**Formation energy and band gap of crystals that contain oxygen**

Given below are formation energy and band gap of 10 crystals that contain oxygen, as calculated with LDA using Quantum ESPRESSO 7.5. No calculation was needed for the mean atomic mass, which follows directly from the formula.

```
crystal           structure  formation energy (eV/atom)  band gap (eV)  mean atomic mass (u)
CaCO3                  R-3c                      -2.593          5.005                  20.0
Si3GeO8                  C2                      -2.819          4.835                  23.7
Li2Ge2O5               Ccc2                      -2.131          3.474                  26.6
Zn2PHO5                 P-1                      -2.043          3.480                  27.0
ZrSiN2O                  Cm                      -2.038          2.718                  32.7
LiLaNb2O7             I-4m2                      -3.165          1.579                  40.3
Hf2TiTaO8              Pmmm                      -3.503          0.000                  59.5
AgIrO3                Fd-3m                      -0.748          0.000                  69.6
HfPbO3     cubic perovskite                      -2.853          2.394                  86.7
PbO                  P4/nmm                      -1.332          1.046                 111.6
```

A tendency is seen: as the band gap rises, the mean atomic mass mostly falls. The trend is not followed by HfPbO3 and Hf2TiTaO8. The band gap of HfPbO3 is larger (2.394 eV, against 0.000 eV for Hf2TiTaO8), while the mean atomic mass of HfPbO3, at 86.7 u, is higher than the 59.5 u of Hf2TiTaO8. Calculated band gaps at the LDA level are usually lower than measured ones.